Calculated densities of states near the Fermi level of crystals of space group P3m1 that contain nitrogen

Consider the following 11 crystals of space group P3m1 that contain nitrogen. Their densities of states near the Fermi level were calculated using SIESTA at the vdW-DF-cx level, and the results are given in the table. It should be borne in mind that the atomic positions and cell shapes come from a prior relaxation with PBEsol. The mean atomic mass is not a result of the calculations. It follows directly from the chemical formula.

| crystal | DOS within 0.2 eV of the Fermi level (states/eV per atom) | mean atomic mass (u) |
|---|---|---|
| TiV2MoN4 | 0.502 | 37.7 |
| TiNbCN | 0.717 | 41.7 |
| Zr2TiMoN4 | 0.678 | 47.8 |
| TiNb2MoN4 | 0.439 | 48.2 |
| TiRu2MoN4 | 0.727 | 50.2 |
| GaBSbN | 0.128 | 54.1 |
| Zr2HfCN2 | 0.281 | 66.8 |
| Hf2TiCN2 | 0.296 | 74.1 |
| Hf2VCN2 | 0.383 | 74.7 |
| ZrHf2CN2 | 0.269 | 81.4 |
| Hf2NbCN2 | 0.286 | 81.7 |

The density of states near the Fermi level is highest for TiRu2MoN4 (0.727 states/eV per atom) and lowest for GaBSbN (0.128 states/eV per atom). Crystals with a higher mean atomic mass tend, on the whole, to have a lower density of states near the Fermi level. Compare TiRu2MoN4 with TiV2MoN4. The mean atomic mass of TiRu2MoN4 is higher (50.2 u against 37.7 u), while its density of states near the Fermi level is higher (0.727 states/eV per atom against 0.502 states/eV per atom). Comparing Hf2VCN2 with GaBSbN gives another exception. Although Hf2VCN2 has the higher mean atomic mass, at 74.7 u against 54.1 u, its density of states near the Fermi level of 0.383 states/eV per atom is higher than the 0.128 states/eV per atom found for GaBSbN. Taking the 6 crystals that contain titanium on their own, we find a mean density of states near the Fermi level of 0.560 states/eV per atom. For the remainder the mean is 0.269 states/eV per atom.